This table gives 8 crystals of space group Fm-3m that contain oxygen with their band gap, lattice parameter a and density, calculated in VASP with r2SCAN+rVV10. The mean atomic mass column comes from the formula, not from the calculations.

| crystal | band gap (eV) | a (Å) | density (g/cm³) | mean atomic mass (u) |
|---|---|---|---|---|
| KHf2BiO6 | 1.4 | 8.166 | 8.55 | 70 |
| NaHf2BiO6 | 1.4 | 8.126 | 8.48 | 68 |
| LiHf2BiO6 | 1.4 | 8.114 | 8.32 | 67 |
| Sr2NiMoO6 | 1.7 | 7.839 | 5.87 | 43 |
| BaSrTi2O6 | 2.2 | 7.895 | 5.62 | 42 |
| SrTi2PbO6 | 2.3 | 7.835 | 6.72 | 49 |
| Ba2TiSnO6 | 3.4 | 8.105 | 6.70 | 54 |
| Ba2ZrSnO6 | 4.8 | 8.311 | 6.72 | 58 |

On the whole, lattice parameter a follows mean atomic mass: the higher the mean atomic mass, the larger the lattice parameter a, with exceptions. Compare NaHf2BiO6 and Ba2ZrSnO6. NaHf2BiO6 has a higher mean atomic mass (68 u vs 58 u), but its lattice parameter a is smaller: 8.126 Å vs 8.311 Å.